Let's look at 15 sheets that contain selenium. We use VASP with PBE+D3(BJ) to calculate their electron affinity and minimum direct gap, and the table sums them up.

```
crystal,form,electron affinity (eV),minimum direct gap (eV)
Ti2SeS3,single layer,5.8,0.47
ZrHfSnSe6,2 layers,5.4,0.82
Zr3Se2S4,2 layers,5.3,0.81
ZrSe2,5 layers,5.3,1.02
ZrHf4Se10,single layer,5.0,1.20
Sc2Te2Se,single layer,5.0,1.06
BiSb3Te2Se4,2 layers,4.7,0.51
Pt3SnSe6S2,2 layers,4.6,0.89
Bi4Te3Se3,single layer,4.6,1.35
Pt5Se8S2,2 layers,4.6,0.37
In6Te2Se3S,2 layers,4.5,1.06
NbSe2Br2,single layer,4.1,1.08
GeAsSe,2 layers,3.9,1.73
WSe2,5 layers,3.8,1.58
Ga3Te2Se,single layer,3.7,1.44
```

Ti2SeS3 has the largest electron affinity in the table, 5.8 eV, and Ga3Te2Se has the smallest, 3.7 eV. When the minimum direct gap goes up, the electron affinity mostly goes down. Not every pair follows it. ZrSe2 has a minimum direct gap of 1.02 eV and Pt5Se8S2 one of 0.37 eV, but the electron affinity of ZrSe2 is 5.3 eV, which is larger than the 4.6 eV of Pt5Se8S2. Averaging the electron affinity over the 4 crystals that contain zirconium gives 5.2 eV. Over the remaining crystals it gives 4.5 eV.